# Effective electron mass and band gap, crystals that contain sulfur

For 9 crystals that contain sulfur, effective electron mass and band gap as calculated with PBEsol using GPAW with local orbitals. Before these calculations, all structures were relaxed with r2SCAN. Mean atomic mass: from the formula, not from the calculations. As is usual for PBEsol, the band gaps here are likely smaller than measured.

| crystal | mean atomic mass (u) | electron mass (mₑ) | band gap (eV) |
|---|---|---|---|
| CsCuS2 (Cmcm) | 65 | 0.867 | 0.8 |
| CsRbCu2S4 (C2/m) | 59 | 0.782 | 0.8 |
| RbCuS2 (Cmcm) | 53 | 0.637 | 0.8 |
| Hf2Pt2SeS7 (Cm) | 88 | 0.420 | 0.5 |
| SiGeSn2Se4S4 (C2) | 65 | 0.341 | 1.7 |
| Li2MgSnSe2S2 (Pc) | 47 | 0.328 | 2.1 |
| SiSn3Se7S (P1) | 81 | 0.310 | 1.6 |
| MgS (P6_3mc) | 28 | 0.247 | 3.2 |
| Be2SeS (I-42d) | 32 | 0.239 | 3.7 |

Of all entries, CsCuS2 has the largest effective electron mass and Be2SeS the smallest effective electron mass, with 0.867 mₑ and 0.239 mₑ. Where effective electron mass is larger, band gap is mostly smaller.

Against the trend, CsCuS2 has a larger effective electron mass than Hf2Pt2SeS7, 0.867 mₑ against 0.420 mₑ, while its band gap of 0.8 eV is larger than the 0.5 eV of Hf2Pt2SeS7. Mean effective electron mass: 0.762 mₑ for the 3 crystals that contain copper, 0.314 mₑ for the rest.